# Formation energy and density of states near the Fermi level of crystals of space group Cmmm that contain carbon

This table gives calculated values of the formation energy and density of states near the Fermi level for 10 crystals of space group Cmmm that contain carbon. All calculations were carried out with PBEsol in VASP.

```
crystal    formation energy (eV/atom)  DOS within 0.2 eV of the Fermi level (states/eV per atom)
Hf4CN3                        -1.7871                                                       0.25
HfTiC2                        -0.0727                                                       0.25
Zr4CN3                        -1.7425                                                       0.28
TiTa3C4                       -0.7728                                                       0.31
Ta3NbC4                       -0.6662                                                       0.33
Ti4CN3                        -1.7198                                                       0.36
Ti2Nb2CN3                     -1.3988                                                       0.39
Nb2W2CN3                      -0.5277                                                       0.51
Nb2V2CN3                      -1.0238                                                       0.57
Zr4CN                         -1.0294                                                       0.63
```

No clear trend links the formation energy to the density of states near the Fermi level in these results. The density of states near the Fermi level decreases steadily along the series Ti4CN3 0.36 states/eV per atom, Zr4CN3 0.28 states/eV per atom, Hf4CN3 0.25 states/eV per atom, in which a single element is replaced by the next one down its group. The mean density of states near the Fermi level is 0.43 states/eV per atom among the 7 crystals that contain nitrogen and 0.30 states/eV per atom among the remainder.